## Crystals that contain oxygen: calculated density, band gap and volume per atom

Calculations with PBEsol in VASP supply the density, band gap and volume per atom of 9 crystals that contain oxygen, and the table collects the results. The column for mean atomic mass stands apart from the rest, because it is determined by the formula rather than obtained from the calculations.

| crystal | density (g/cm³) | band gap (eV) | mean atomic mass (u) | volume per atom (Å³) |
|---|---|---|---|---|
| TiSiGe2N4O2 (P1) | 3.67 | 2.67 | 31 | 13.991 |
| ZrSn3O8 (R-3) | 7.05 | 2.18 | 48 | 11.300 |
| SrMgO2 (P4/mmm) | 4.31 | 1.81 | 36 | 13.866 |
| WSbO5 (Pnma) | 5.48 | 0.00 | 55 | 16.703 |
| ZrHf2WO8 (P-4m2) | 9.98 | 0.00 | 63 | 10.543 |
| TaZn2AlO6 (Fm-3m) | 6.67 | 0.00 | 43 | 10.817 |
| Mg3Zn2CuO6 (Cm) | 4.28 | 0.00 | 30 | 11.756 |
| TiWO4 (Pnc2) | 7.64 | 0.00 | 49 | 10.715 |
| ZnCd2CuO4 (Amm2) | 6.60 | 0.00 | 52 | 13.130 |

The volume per atom ranges from 10.543 Å³ for ZrHf2WO8 up to 16.703 Å³ for WSbO5, so these two crystals mark the smallest and the largest volume per atom in the table. If we order the crystals by density, we see that those with a higher density mostly have a smaller volume per atom, though not in every case.

Compare WSbO5 with Mg3Zn2CuO6: WSbO5 has the higher density, 5.48 g/cm³ against 4.28 g/cm³, while its volume per atom of 16.703 Å³ is larger than the 11.756 Å³ of Mg3Zn2CuO6. Comparing WSbO5 with Mg3Zn2CuO6, we find that WSbO5 is denser even though its volume per atom is larger. Its atoms are simply heavier on average, at 55 u against 30 u, and since density is the mean atomic mass over the volume per atom, this difference in mass outweighs the difference in volume.